Table of density and mean nearest-neighbour distance for crystals of space group Immm

This section reports the density and mean nearest-neighbour distance of 10 crystals of space group Immm. The values were calculated with UPET, using PET-OMat-S. The mean atomic mass in the table is not a calculated result but follows from the chemical formula.

| crystal | density (g/cm³) | mean nearest-neighbour distance (Å) | mean atomic mass (u) |
|---|---|---|---|
| Ga2InN3 | 7.497 | 2.14 | 49.38 |
| Co2Ni3Si10 | 4.891 | 2.31 | 38.32 |
| TiNb3O8 | 5.285 | 2.02 | 37.88 |
| Zr2HfSe6 | 6.485 | 2.80 | 92.75 |
| NiIr2 | 18.367 | 2.63 | 147.71 |
| MgZn2O3 | 5.604 | 2.14 | 33.84 |
| CaZnCd2F8 | 4.388 | 2.15 | 40.19 |
| CoNi2Ge6 | 7.358 | 2.45 | 68.01 |
| GeSn3O8 | 6.468 | 1.99 | 46.40 |
| NbPS | 5.243 | 2.49 | 51.98 |

A broad positive relation between mean nearest-neighbour distance and mean atomic mass is observed: a larger mean nearest-neighbour distance mostly goes with a higher mean atomic mass. This does not hold for Co2Ni3Si10 compared with Ga2InN3. With a larger mean nearest-neighbour distance, 2.31 Å versus 2.14 Å, Co2Ni3Si10 nonetheless has a lower mean atomic mass, 38.32 u versus 49.38 u. Of the crystals listed, Zr2HfSe6 has the largest mean nearest-neighbour distance, 2.80 Å, and GeSn3O8 has the smallest mean nearest-neighbour distance, 1.99 Å.